The minimum direct gap and effective hole mass of crystals of four elements from calculation

Here we turn to 14 crystals of four elements. Their minimum direct gap and effective hole mass, as listed in the table, come from calculations with vdW-DF-C09 performed in SIESTA. Geometries were taken from an earlier relaxation with r2SCAN.

| crystal | structure | minimum direct gap (eV) | hole mass (mₑ) |
|---|---|---|---|
| BaZrAl2O6 | P2_1/c | 4.0 | 1.429 |
| CaZrAl2O6 | R32 | 3.7 | 0.979 |
| Li2TaNbO6 | R-3 | 2.9 | 1.686 |
| ZrTiPb2O6 | R3m | 2.8 | 0.646 |
| TiSnPb2O6 | R3m | 2.6 | 0.757 |
| BaCaTi2O6 | Amm2 | 2.4 | 1.259 |
| Ba2CaTi3O9 | P-3m1 | 2.0 | 1.120 |
| Ba2SrTi3O9 | P-3m1 | 2.0 | 1.112 |
| ScTaSn2O6 | Fm-3m | 1.8 | 0.385 |
| LiMoBiO6 | Imma | 1.5 | 4.180 |
| LiWBiO6 | Imma | 1.5 | 4.029 |
| LaTaSn2O6 | Fm-3m | 1.2 | 0.447 |
| Ti2SiSnO8 | Pmmm | 1.2 | 1.873 |
| MgZnCdO3 | Cmc2_1 | 1.0 | 0.699 |

In this set, knowing the minimum direct gap of a crystal says little about its effective hole mass. Within this set, LiMoBiO6 shows the largest effective hole mass and ScTaSn2O6 the smallest. Taken together, the 3 crystals that contain lithium reach a mean effective hole mass of 3.298 mₑ. For the remaining crystals the mean is 0.973 mₑ.